### Calculated work function and density of states near the Fermi level of films with (010) faces

Listed below are 7 films with (010) faces. For each, the work function and density of states near the Fermi level were calculated with PBE+D3(BJ), using GPAW. These calculations start from structures relaxed with PBEsol.

\begin{tabular}{lrrrr}
\hline
crystal & crystal structure & film & work function (eV) & DOS within 0.2 eV of the Fermi level (states/eV per atom) \\
\hline
Ag3O4(010) & P2\_1/c & 9.2 Å & 6.10 & 0.60 \\
CuAg2Sb(010) & Pmn2\_1 & 10.3 Å & 4.45 & 0.29 \\
CsRb(010) & – & 13 Å, Cs at the surface & 2.19 & 1.06 \\
CsRb3Ba2(010) & – & 13 Å, Ba at the surface & 2.36 & 1.57 \\
MgIn2Sb(010) & Cm & 4.1 Å & 4.24 & 0.50 \\
AlInBi2(010) & Amm2 & 9.1 Å & 4.17 & 0.63 \\
AgAu2(010) & Immm & 6.1 Å & 4.74 & 0.28 \\
\hline
\end{tabular}

Crystals with a higher density of states near the Fermi level mostly have a smaller work function. This is a tendency, and exceptions occur. Ag3O4(010) and CuAg2Sb(010) go against this tendency. Ag3O4(010) has the higher density of states near the Fermi level of the two (0.60 states/eV per atom against 0.29 states/eV per atom). Yet its work function is larger (6.10 eV against 4.45 eV). The 3 crystals that contain silver have a mean density of states near the Fermi level of 0.39 states/eV per atom. The other crystals have a mean of 0.94 states/eV per atom.